This memo covers 7 crystals that contain zinc. Their effective electron mass and minimum direct gap come from HSE06 calculations run in VASP 6.6.1 and are given in the table that follows. The structures used here were first relaxed with PBEsol. The tabulated values were then calculated on those fixed structures.

```
crystal            electron mass (mₑ)  minimum direct gap (eV)
Mg2ZnHgTe4 (Cm)                   0.1                     1.75
TiZnN2 (I-42d)                    0.7                     3.72
Mg2ZnCdTe4 (Cm)                   0.2                     2.37
MgZn3Se2S2 (Cmm2)                 0.2                     2.98
Zn3PbSe2S2 (Cmm2)                 0.3                     2.55
Zn3SnSe2S2 (Cmm2)                 0.3                     2.26
Zn4Te2SeS (Cm)                    0.2                     1.92
```

In most rows, a larger minimum direct gap is paired with a larger effective electron mass. Treat this as a tendency, not a rule. When MgZn3Se2S2 and Zn3SnSe2S2 are compared, the tendency is reversed: MgZn3Se2S2 has the larger minimum direct gap, 2.98 eV against 2.26 eV, yet its effective electron mass is smaller, 0.2 mₑ against 0.3 mₑ. The minimum direct gap spans a range from 1.75 eV for Mg2ZnHgTe4 up to 3.72 eV for TiZnN2.